The following values of lattice parameter b, maximum zone-centre phonon frequency without LO shift and Young's modulus were obtained from PBE+D3(BJ) calculations in the unnamed plane-wave code for 14 crystals of space group P2/m that contain sulfur.

| crystal | b (Å) | max. phonon at Γ, no LO shift (cm⁻¹) | Young's modulus (GPa) |
|---|---|---|---|
| Sb4Te3S3 | 4.0802 | 240 | 57 |
| As4Te3S3 | 3.8281 | 280 | 67 |
| Bi4Te3S3 | 4.1899 | 228 | 53 |
| GeSeS | 3.5068 | 345 | 58 |
| ZrPtSe2S2 | 3.6853 | 310 | 56 |
| ZrSnS4 | 3.6423 | 328 | 54 |
| PtSnS4 | 3.6317 | 332 | 74 |
| HfTiSe2S2 | 3.5368 | 327 | 69 |
| PtSnSe2S2 | 3.7353 | 301 | 68 |
| HfPtS4 | 3.5947 | 344 | 62 |
| ZrPtS4 | 3.6113 | 341 | 63 |
| HfSnSe2S2 | 3.6944 | 307 | 49 |
| In4Te3S3 | 3.9690 | 260 | 45 |
| In4Se3S3 | 3.8895 | 274 | 44 |

As a general tendency, the lattice parameter b is smaller where the maximum zone-centre phonon frequency without LO shift is higher. An exception is found in PtSnS4 and HfTiSe2S2: although the maximum zone-centre phonon frequency without LO shift of PtSnS4 is higher (332 cm⁻¹ against 327 cm⁻¹), its lattice parameter b is larger than that of HfTiSe2S2 (3.6317 Å against 3.5368 Å). The lattice parameter b ranges from 3.5068 Å for GeSeS to 4.1899 Å for Bi4Te3S3.